Crystals of three elements: calculated Young's modulus, band gap, Poisson's ratio and mean nearest-neighbour distance

Here we look at 9 crystals of three elements. Their Young's modulus, band gap, Poisson's ratio and mean nearest-neighbour distance, given in the table, come from calculations with optB88-vdW carried out in CP2K 2026.2.

| crystal | Young's modulus (GPa) | band gap (eV) | Poisson's ratio | mean nearest-neighbour distance (Å) |
|---|---|---|---|---|
| HfPbO3 (cubic perovskite) | 238.52 | 2.412 | 0.268 | 2.24 |
| KCuF2 (P4/mmm) | 39.43 | 0.000 | 0.375 | 2.47 |
| Ga2CdS4 (spinel) | 62.27 | 1.002 | 0.357 | 2.51 |
| GaInSe2 (P-6m2) | 41.55 | 0.240 | 0.264 | 2.59 |
| Na2ClF (P4/mmm) | 53.10 | 5.253 | 0.238 | 2.62 |
| Cd3PbSe4 (Pm-3m) | 70.12 | 0.000 | 0.288 | 2.95 |
| CdPbSe2 (P4/mmm) | 64.47 | 0.000 | 0.284 | 3.02 |
| CdPb3Se4 (Pm-3m) | 64.41 | 0.000 | 0.272 | 3.09 |
| KLaTe2 (R-3m) | 41.89 | 1.436 | 0.241 | 3.33 |

The Poisson's ratio is highest for KCuF2, at 0.375, and lowest for Na2ClF, at 0.238. The Poisson's ratio and the band gap tend to move in opposite directions: where the Poisson's ratio is higher, the band gap is usually smaller. One exception is Ga2CdS4 compared with CdPb3Se4. Its Poisson's ratio of 0.357 exceeds the 0.272 of CdPb3Se4, while its band gap of 1.002 eV is larger than the 0.000 eV of CdPb3Se4. Compare Na2ClF and KLaTe2. Their Poisson's ratio is almost equal (0.238 and 0.241), while the band gap is 5.253 eV for the first and 1.436 eV for the second.